We ran HSE06@PBE calculations in GPAW for 12 point defects in crystals that contain bismuth. The table gives the resulting maximum atomic spin moment and gap between filled and empty levels for each of them. The crystal structures had been relaxed with PBE before these calculations.

| crystal | crystal structure | defect | max. spin moment of an atom (μB) | gap between filled and empty levels (eV) |
|---|---|---|---|---|
| RbBiF6 | R-3 | F interstitial, +2% biaxial strain in the (0001) plane, cell of 25 atoms | 0.382 | 3.560 |
| NaBiF4 | R-3m | O-doped, cell of 24 atoms | 0.337 | 2.538 |
| NaBiCl2F2 | P4mm | S-doped, cell of 24 atoms | 0.405 | 1.700 |
| Li2NbBiO6 | R-3 | 16.7% P | 0.280 | 1.578 |
| NbBiO4 | P2/c | Mo-doped, cell of 24 atoms | 0.730 | 1.243 |
| LiBiF6 | R-3 | Li interstitial, cell of 33 atoms | 0.201 | 1.117 |
| Li2BiAsO6 | R3 | Bi interstitial, cell of 41 atoms | 0.147 | 1.082 |
| LiBiO3 | R-3c | 16.7% N | 0.339 | 1.002 |
| AlBi3O6 | R3 | Sn-doped, cell of 30 atoms | 0.194 | 0.985 |
| BiSbO4 | C2/c | 16.7% Pb | 0.189 | 0.889 |
| K6BiSbS8 | Cm | 16.7% Sr | 0.132 | 0.698 |
| Bi2Sb2Te2SeS3 | – | 25% Si, sheet | 0.162 | 0.507 |

In most cases, the crystal with the larger maximum atomic spin moment also has the larger gap between filled and empty levels. This does not hold for Mo-doped NbBiO4 and O-doped NaBiF4. The maximum atomic spin moment of Mo-doped NbBiO4 is larger (0.730 μB against 0.337 μB), but its gap between filled and empty levels of 1.243 eV is smaller than the 2.538 eV of O-doped NaBiF4. The maximum atomic spin moment is largest for Mo-doped NbBiO4 (0.730 μB) and smallest for K6BiSbS8 with 16.7% Sr (0.132 μB). O-doped NaBiF4 and LiBiO3 with 16.7% N have nearly the same maximum atomic spin moment (0.337 μB and 0.339 μB), but clearly different values of the gap between filled and empty levels: 2.538 eV and 1.002 eV.